The outward shift of the neighbours and maximum shift of a host atom given here for 9 point defects in crystals that contain zirconium were calculated, with PBEsol as the method and GPAW as the code.

| crystal | crystal structure | defect | mean outward shift of neighbours (Å) | max. shift of a host atom (Å) |
|---|---|---|---|---|
| ZrAl2Ga | I4/mmm | Ga-on-Al antisite, cell of 36 atoms | 0.003 | 0.03 |
| ZrHf3C4 | Cmmm | C vacancy (next to 4 Hf and 2 Zr), cell of 31 atoms | 0.074 | 0.10 |
| Ca3Zr3Sn2C2 | P-4m2 | Zr vacancy (site 1 of 2), cell of 29 atoms | 0.302 | 0.39 |
| ZrGeSb | P4/nmm | Ge vacancy, cell of 23 atoms | −0.005 | 0.04 |
| ZrHf | WC type | Hf-on-Zr antisite, cell of 36 atoms | −0.008 | 0.01 |
| ZrSiTe | P4/nmm | Si vacancy, cell of 23 atoms | 0.015 | 0.08 |
| CaLi2ZrAs4 | P4mm | Zr vacancy, cell of 31 atoms | 0.005 | 0.12 |
| ZrTiS4 | P2_1/m | S vacancy (next to 1 Ti and 2 Zr), cell of 23 atoms | 0.287 | 0.48 |
| ZrHfO4 | Pc | Hf-on-Zr antisite, cell of 24 atoms | −0.004 | 0.01 |

As a rule, the maximum shift of a host atom tends to be larger where the outward shift of the neighbours is larger. Against the tendency, the maximum shift of a host atom of the Ga-on-Al antisite in ZrAl2Ga is smaller than that of the Ge vacancy in ZrGeSb (0.03 Å against 0.04 Å), even though the Ga-on-Al antisite in ZrAl2Ga has the larger outward shift of the neighbours (0.003 Å against −0.005 Å). Of all entries, the Zr vacancy in Ca3Zr3Sn2C2 has the largest outward shift of the neighbours (0.302 Å), while the Hf-on-Zr antisite in ZrHf has the smallest (−0.008 Å).